Computed formation energy and basal-plane product of resistivity and mean free path for crystals that contain aluminium

The formation energy and basal-plane product of resistivity and mean free path of 17 crystals that contain aluminium were calculated with PBEsol in GPAW, and the results are collected in the following table. No calculation is needed for the mean atomic mass, which follows from the composition given by the formula.

| crystal | structure | mean atomic mass (u) | formation energy (eV/atom) | basal-plane product of resistivity and mean free path (×10⁻¹⁶ Ω m²) |
|---|---|---|---|---|
| TiAl2 | P-3m1 | 33.94 | -0.1518 | 7.0 |
| Al4Cu | I4/m | 34.29 | -0.0330 | 7.5 |
| Al2Cu | I4/mcm | 39.17 | -0.1761 | 8.4 |
| SrAl2Si2 | P-3m1 | 39.55 | -0.3025 | 49.6 |
| AlCo | CsCl type | 42.96 | -0.6092 | 17.2 |
| AlCoCu | I4mm | 49.82 | -0.2096 | 12.3 |
| AlCoCu | P3m1 | 49.82 | -0.0172 | 8.5 |
| AlNiCu2 | P4/mmm | 53.19 | -0.2971 | 7.5 |
| TiAlCoRh | P4mm | 59.17 | -0.7419 | 11.2 |
| NbAlCo2 | P4/mmm | 59.44 | -0.3759 | 8.1 |
| AlAg | WC type | 67.43 | -0.0823 | 13.0 |
| NbAlCoRh | P4mm | 70.43 | -0.5663 | 8.6 |
| LaZnAl | P-6m2 | 77.09 | -0.3785 | 18.3 |
| Al2CuPt | P3m1 | 78.15 | -0.2544 | 9.0 |
| TaAlCo2 | P4/mmm | 81.45 | -0.4022 | 8.4 |
| Al2PtRh | P4/mmm | 87.99 | -0.9888 | 7.5 |
| TaAlCoRh | P4mm | 92.44 | -0.5904 | 9.0 |

- With 49.6 ×10⁻¹⁶ Ω m², SrAl2Si2 has the largest basal-plane product of resistivity and mean free path of all entries, whereas the basal-plane product of resistivity and mean free path of TiAl2, 7.0 ×10⁻¹⁶ Ω m², is the smallest.
- Neither a rising nor a falling trend of the formation energy with the basal-plane product of resistivity and mean free path can be identified in these data.
- Although the basal-plane product of resistivity and mean free path of AlCoCu (P3m1), 8.5 ×10⁻¹⁶ Ω m², is almost equal to that of NbAlCoRh, 8.6 ×10⁻¹⁶ Ω m², their formation energies differ clearly, at -0.0172 eV/atom and -0.5663 eV/atom.